## Computed density, volume per atom and minimum optical phonon frequency of crystals of four elements

Below are the density, volume per atom and minimum optical phonon frequency of 11 crystals of four elements, all calculated with MACE-MPA-0 using MACE.

```json
[
  {"crystal": "GaIn5As5P", "structure": "Cm", "density (g/cm³)": 5.15, "volume per atom (Å³)": 28.198, "min. optical phonon at Γ (cm⁻¹)": 47.28},
  {"crystal": "CsKFe4As4", "structure": "Cmmm", "density (g/cm³)": 5.49, "volume per atom (Å³)": 21.005, "min. optical phonon at Γ (cm⁻¹)": 63.32},
  {"crystal": "Be2CdHgS4", "structure": "P3m1", "density (g/cm³)": 4.74, "volume per atom (Å³)": 20.096, "min. optical phonon at Γ (cm⁻¹)": 34.18},
  {"crystal": "Mg6ZnCdS8", "structure": "Cmmm", "density (g/cm³)": 3.34, "volume per atom (Å³)": 18.023, "min. optical phonon at Γ (cm⁻¹)": 54.37},
  {"crystal": "NiCu4AgSn2", "structure": "Amm2", "density (g/cm³)": 9.09, "volume per atom (Å³)": 15.023, "min. optical phonon at Γ (cm⁻¹)": 61.35},
  {"crystal": "Ba2TiPbO6", "structure": "Fm-3m", "density (g/cm³)": 7.10, "volume per atom (Å³)": 14.629, "min. optical phonon at Γ (cm⁻¹)": 47.30},
  {"crystal": "La2ScInO6", "structure": "Fm-3m", "density (g/cm³)": 6.33, "volume per atom (Å³)": 13.997, "min. optical phonon at Γ (cm⁻¹)": -283.20},
  {"crystal": "TaSbN2O", "structure": "Fmmm", "density (g/cm³)": 8.70, "volume per atom (Å³)": 13.239, "min. optical phonon at Γ (cm⁻¹)": -196.82},
  {"crystal": "Mn2CoCuGe2", "structure": "P-6m2", "density (g/cm³)": 7.91, "volume per atom (Å³)": 13.210, "min. optical phonon at Γ (cm⁻¹)": 33.15},
  {"crystal": "HfTi2MoO8", "structure": "C2/m", "density (g/cm³)": 5.93, "volume per atom (Å³)": 11.620, "min. optical phonon at Γ (cm⁻¹)": -148.34},
  {"crystal": "Sc2Ga2InN5", "structure": "R3m", "density (g/cm³)": 6.21, "volume per atom (Å³)": 11.081, "min. optical phonon at Γ (cm⁻¹)": -97.36}
]
```

Where the minimum optical phonon frequency is higher, the volume per atom is mostly larger too. NiCu4AgSn2 does not follow this: its minimum optical phonon frequency is higher than that of GaIn5As5P (61.35 cm⁻¹ against 47.28 cm⁻¹), yet its volume per atom is smaller (15.023 Å³ against 28.198 Å³). The same kind of exception appears when I compare Sc2Ga2InN5 with La2ScInO6. The minimum optical phonon frequency of Sc2Ga2InN5 is −97.36 cm⁻¹ and that of La2ScInO6 is −283.20 cm⁻¹, so Sc2Ga2InN5 has the higher minimum optical phonon frequency. Even so, the volume per atom of Sc2Ga2InN5 (11.081 Å³) is smaller than that of La2ScInO6 (13.997 Å³). At the top of the minimum optical phonon frequency range is CsKFe4As4 with 63.32 cm⁻¹, and at the bottom is La2ScInO6 with −283.20 cm⁻¹.

Where the table shows a negative frequency, I read it as an imaginary one. It tells me that the structure, as built, is not stable.